## Films with (11-20) faces: electron affinity, ionisation energy and minimum direct gap

This section reports calculated values of the electron affinity, ionisation energy and minimum direct gap for 10 films with (11-20) faces. All calculations were carried out in VASP at the SCAN level. The geometries were not optimized with the present method. They had been relaxed with PBEsol in advance.

| crystal | crystal structure | film | electron affinity (eV) | ionisation energy (eV) | minimum direct gap (eV) |
|---|---|---|---|---|---|
| SnPbTeSe(11-20) | R3m | 6.6 Å | 4.096 | 4.537 | 0.6 |
| Sn2TeS(11-20) | R-3m | 8.5 Å | 3.834 | 4.620 | 0.9 |
| In2SbAs(11-20) | P3m1 | 8.9 Å | 3.894 | 5.037 | 1.1 |
| Mg2AsCl(11-20) | R3m | 8.7 Å | 4.220 | 5.484 | 1.3 |
| Al4C3(11-20) | R-3m | 8.3 Å | 3.767 | 4.924 | 1.4 |
| Sc3AlN4(11-20) | R-3m | 6.2 Å | 2.348 | 3.790 | 1.8 |
| Al2SbP(11-20) | R3m | 4.1 Å | 3.696 | 5.765 | 2.1 |
| LiInAsCl(11-20) | R3m | 4.2 Å | 3.203 | 5.595 | 2.4 |
| Zn2Cd2TeS3(11-20) | – | 8 Å, Te at the surface | 3.477 | 6.078 | 2.6 |
| Na2HCl(11-20) | – | 7 Å, Cl at the surface | 1.135 | 5.044 | 3.9 |

The data suggest an inverse link between electron affinity and minimum direct gap, in the sense that a smaller minimum direct gap is mostly found together with a larger electron affinity. A counterexample is provided by Mg2AsCl(11-20) and Sn2TeS(11-20). The former has the larger electron affinity, 4.220 eV as opposed to 3.834 eV, but the larger minimum direct gap, 1.3 eV as opposed to 0.9 eV.

The comparison between Zn2Cd2TeS3(11-20) and Sc3AlN4(11-20) yields an additional exception, since Zn2Cd2TeS3(11-20) combines the larger electron affinity (3.477 eV versus 2.348 eV) with a minimum direct gap that is larger than that of Sc3AlN4(11-20) (2.6 eV versus 1.8 eV). Of all crystals listed, Mg2AsCl(11-20) shows the largest electron affinity (4.220 eV). At the other end of the range stands Na2HCl(11-20), with 1.135 eV.